The table lists the density and mean nearest-neighbour distance of 6 crystals of four elements, calculated with PBE in CP2K.

| crystal | density (g/cm³) | mean nearest-neighbour distance (Å) |
|---|---|---|
| Hf3Fe3Ge2Pb (P-62m) | 11.760 | 2.56 |
| TaWMoP3 (Amm2) | 10.209 | 2.48 |
| Ba2CaHf3O9 (Amm2) | 7.636 | 2.21 |
| ZrHf2NbO8 (Pmm2) | 8.274 | 2.06 |
| TaSi2BiO8 (I-4m2) | 6.709 | 1.75 |
| Si3GeN4O2 (P1) | 3.228 | 1.69 |

On the whole, the density is higher where the mean nearest-neighbour distance is larger. The tendency does not hold for Ba2CaHf3O9 and ZrHf2NbO8. Although Ba2CaHf3O9 has the larger mean nearest-neighbour distance of the two (2.21 Å, 2.06 Å), its density of 7.636 g/cm³ is lower than the 8.274 g/cm³ of ZrHf2NbO8. At 2.56 Å, the mean nearest-neighbour distance of Hf3Fe3Ge2Pb is the largest in the table. That of Si3GeN4O2, 1.69 Å, is the smallest.